Crystals of space group Amm2 that contain fluorine: lattice parameter b, lattice parameter a and formation energy

This table gives calculated lattice parameter b, lattice parameter a and formation energy of 8 crystals of space group Amm2 that contain fluorine. The calculations were done with SevenNet-0 in SevenNet 0.13.0.

| crystal | b (Å) | a (Å) | formation energy (eV/atom) |
|---|---|---|---|
| NbSe2F | 10.000 | 4.16 | -1.1787 |
| Nb2SbO7F | 6.528 | 3.88 | -2.1739 |
| BaPb3HF7 | 8.434 | 4.32 | -2.3539 |
| CsPbF3 | 9.679 | 4.94 | -2.5169 |
| NbO2F | 7.778 | 3.98 | -2.6643 |
| BaSrPb2HF7 | 8.432 | 4.29 | -2.7398 |
| Sr3ZnHF7 | 8.177 | 3.94 | -3.0409 |
| Sr3CaHF7 | 8.150 | 4.11 | -3.4709 |

For most crystals, the larger the lattice parameter b, the larger the lattice parameter a. Compare NbSe2F and BaPb3HF7. With 10.000 Å, the lattice parameter b of NbSe2F is larger than the 8.434 Å of BaPb3HF7, yet its lattice parameter a, 4.16 Å, is smaller than 4.32 Å. At 4.94 Å, the lattice parameter a of CsPbF3 is the largest in the table. At 3.88 Å, that of Nb2SbO7F is the smallest.